For 11 crystals that contain nickel, the table gives the elastic constant C12, density of states near the Fermi level, Poisson's ratio and elastic constant C44 as calculated with PBE in VASP 6.6.1.

```
crystal,structure,C12 (GPa),DOS within 0.2 eV of the Fermi level (states/eV per atom),Poisson's ratio,C44 (GPa)
Ni2CuSb,Heusler,146.04,0.53,0.4134,77
AlNiWMo,F-43m,190.77,0.84,0.3946,76
NiAs2,fluorite,85.97,0.32,0.3821,23
GaNi3Hg2,P4/mmm,122.99,0.55,0.3788,57
Al3Ni2Rh,P-3m1,124.91,0.56,0.3650,43
Al3Ni,Cu3Au type,73.43,0.47,0.3552,26
NiRuSi2,P4/mmm,158.82,0.37,0.3533,75
InNi,CsCl type,104.35,0.47,0.3508,60
Ni2SbAs,P-6m2,101.23,0.56,0.3500,42
NiCuSn,I4/mmm,110.13,0.44,0.3376,59
ZrNiRuSi2,I-4m2,133.66,0.49,0.2841,90
```

The table shows no clear relation between elastic constant C12 and Poisson's ratio. Of the crystals in the table, Ni2CuSb has the highest Poisson's ratio, 0.4134, and ZrNiRuSi2 the lowest Poisson's ratio, 0.2841.